The table lists 15 crystals of space group F-43m with their volume per atom and effective electron mass, calculated with PBE in CP2K.

```
crystal     volume per atom (Å³)  electron mass (mₑ)
LaTiAlSnO6                 11.71               1.203
MgZnFeH6                    7.17               0.878
KNaGeF6                    15.97               0.693
HfMoPbO6                   14.28               0.480
CsKGaAgF6                  17.40               0.466
CaHfMoO6                   13.91               0.455
SnSiO4                     22.87               0.453
BaSrZrSnO6                 14.76               0.444
BaBIF4                     20.16               0.414
TiAl2Ru                    14.59               0.400
SrTaSbO6                   14.10               0.350
Si7SnC8                    11.14               0.344
ZnTeO4                     27.87               0.226
ZnGa4CdO8                  11.52               0.198
MgIn4CdO8                  14.15               0.184
```

The volume per atom is of no clear help in judging the effective electron mass for these crystals. ZnTeO4 has the largest volume per atom (27.87 Å³) and MgZnFeH6 the smallest volume per atom (7.17 Å³). A clear difference in the effective electron mass (1.203 mₑ against 0.198 mₑ) is found between LaTiAlSnO6 and ZnGa4CdO8, despite almost equal volumes per atom (11.71 Å³ against 11.52 Å³).

The volumes from PBE usually exceed measured values slightly, which makes the densities slightly too low.